### Formation energy, net spin moment per atom outside the frozen 4f shells and volume per atom of crystals that contain boron

Below are the formation energy, net spin moment per atom outside the frozen 4f shells and volume per atom for 8 crystals that contain boron, calculated with PBE as implemented in VASP. The mean atomic mass given in the table is derived from the formula alone.

```
crystal               mean atomic mass (u)  formation energy (eV/atom)  net moment per atom, without frozen 4f (μB)  volume per atom (Å³)
Tm2MnB2 (Pnma)                        82.9                      -0.111                                         0.14                  16.7
Pr2Ho2Ni13B4 (Cmmm)                   67.5                      -0.344                                         0.00                  13.7
Pr2Co4Ni3B3 (P6/mmm)                  60.5                      -0.279                                         0.19                  12.3
Nd3CoB5P2 (Cmcm)                      55.2                      -0.337                                         0.08                  14.0
Tb3MnB7 (Cmcm)                        55.2                      -0.581                                         0.01                  11.6
Dy2FeNi2B6 (Cmmm)                     51.2                      -0.520                                         0.00                  10.6
HoCr12B6 (R-3m)                       44.9                      -0.140                                         0.00                  10.8
PrFeB4 (Pbam)                         40.0                      -0.426                                         0.19                  10.4
```

The net spin moment per atom outside the frozen 4f shells does not follow the formation energy in any clear way in this set.